# Table of lattice parameter a and lattice parameter b for crystals of space group P1 that contain oxygen

Using SevenNet and SevenNet-0+D3(BJ), the lattice parameter a and lattice parameter b were calculated for 7 crystals of space group P1 that contain oxygen, as listed in the table below.

```
crystal      a (Å)  b (Å)
Sb3As5O12    4.463   5.48
CdSiGeSnO7   4.777   5.53
SiO2         4.926   7.11
Li4SiGe3O10  4.934   5.92
Ti2Si3SnO12  5.200   5.77
TaNbO5       7.065   7.21
TaNb5O15     7.072   7.24
```

As a rule, the lattice parameter b and the lattice parameter a go up together here, though not in every case. SiO2 does not fit this tendency. Its lattice parameter b is larger than that of Ti2Si3SnO12 (7.11 Å against 5.77 Å), yet its lattice parameter a is smaller (4.926 Å against 5.200 Å).